For each of 6 sheets that contain sulfur the table gives band gap, interlayer binding energy and mean nearest-neighbour distance from r2SCAN+rVV10 calculations run in VASP.

```
crystal,form,band gap (eV),binding energy of the two layers (J/m²),mean nearest-neighbour distance (Å)
SnTeS,"parallel, Te over Te",0.00,0.285,2.728
Ge2Sb2S5,"parallel, S over a deeper S",0.64,0.291,2.668
ZrSeS,"turned 180°, S over S",1.01,0.254,2.608
NbS2,"parallel, S over Nb",0.00,0.345,2.486
PtSeS,"turned 180°, Se over Se",1.00,0.326,2.439
WS2,"turned 180°, S over W",1.56,0.349,2.408
```

Crystals with a larger mean nearest-neighbour distance tend to have a lower interlayer binding energy. Not every pair fits. Although the mean nearest-neighbour distance of SnTeS is larger than that of ZrSeS (2.728 Å, 2.608 Å), its interlayer binding energy, 0.285 J/m², is higher than the 0.254 J/m² of ZrSeS. SnTeS has the largest mean nearest-neighbour distance in the table (2.728 Å), and WS2 has the smallest mean nearest-neighbour distance (2.408 Å).